For each of 16 crystals that contain zinc, we calculated the formation energy and volume per atom with PBE, using VASP.

| crystal | structure | formation energy (eV/atom) | volume per atom (Å³) |
|---|---|---|---|
| Zn2Fe2C | Cmcm | 0.07 | 10.86 |
| Zn3Ni9B2C3 | P-62m | 0.03 | 9.61 |
| Zn3AsP | Cmme | 0.01 | 19.85 |
| Zn4PtTe4Se | P4mm | -0.06 | 24.40 |
| NdVZn5 | Pnma | -0.15 | 17.37 |
| Zn6Ni7Ge2 | Fd-3m | -0.23 | 12.70 |
| HgZnTe2 | P3m1 | -0.29 | 33.16 |
| Nb4ZnPbC2 | P-6m2 | -0.36 | 15.70 |
| CaZn2N2 | P-3m1 | -0.38 | 12.65 |
| Zn3CdHg2Se6 | Cm | -0.49 | 26.90 |
| Ca3Zn6BiAs3P2 | P31m | -0.59 | 21.78 |
| Zn6CdHgSe8 | Cm | -0.61 | 25.19 |
| MgZn3S4 | Pm-3m | -0.72 | 16.95 |
| ZnSnO2 | P3m1 | -1.14 | 16.42 |
| Mg3Zn4O7 | R3m | -1.95 | 12.31 |
| Ca8ZnSnO10 | R-3m | -2.57 | 13.98 |

The volume per atom ranges from 9.61 Å³ for Zn3Ni9B2C3 to 33.16 Å³ for HgZnTe2. Knowing the formation energy of a crystal in this set tells us little about its volume per atom. The 3 crystals that contain mercury have a mean volume per atom of 28.42 Å³, compared with 15.74 Å³ for the rest.